The table lists the distance to the site's neighbours, change in volume per atom and maximum gap near the Fermi level of 6 point defects in crystals that contain phosphorus. All values were calculated with PBEsol in Quantum ESPRESSO.

```
crystal  crystal structure                      defect  mean distance to neighbours (Å)  change in volume (%)  max. gap near the Fermi level (eV)
GaIn2P3              I-4m2   S-doped, cell of 30 atoms                             2.60                 0.935                                0.67
AlInAsP               Pmm2  Zn-doped, cell of 24 atoms                             2.39                -0.358                                0.70
BaLiP                P-62m                    16.7% Se                             3.20                 0.308                                0.64
Ga3InP4              P-43m  Zn-doped, cell of 32 atoms                             2.35                -0.412                                1.19
TiCdAsP                R3m                     12.5% O                             2.40                -1.795                                0.50
ZnSnP2               I-42d  Cu-doped, cell of 32 atoms                             2.26                -2.809                                0.69
```

Sorted by maximum gap near the Fermi level, the table starts with TiCdAsP with 12.5% O at 0.50 eV. It ends with Zn-doped Ga3InP4 at 1.19 eV. In most pairs of crystals, the one with the larger distance to the site's neighbours has the smaller maximum gap near the Fermi level. S-doped GaIn2P3 does not fit this pattern when set beside TiCdAsP with 12.5% O. Its distance to the site's neighbours is larger, 2.60 Å against 2.40 Å. Its maximum gap near the Fermi level is larger, 0.67 eV against 0.50 eV. Taken together, the 3 crystals that contain indium average 0.85 eV in maximum gap near the Fermi level. The remaining crystals average 0.61 eV.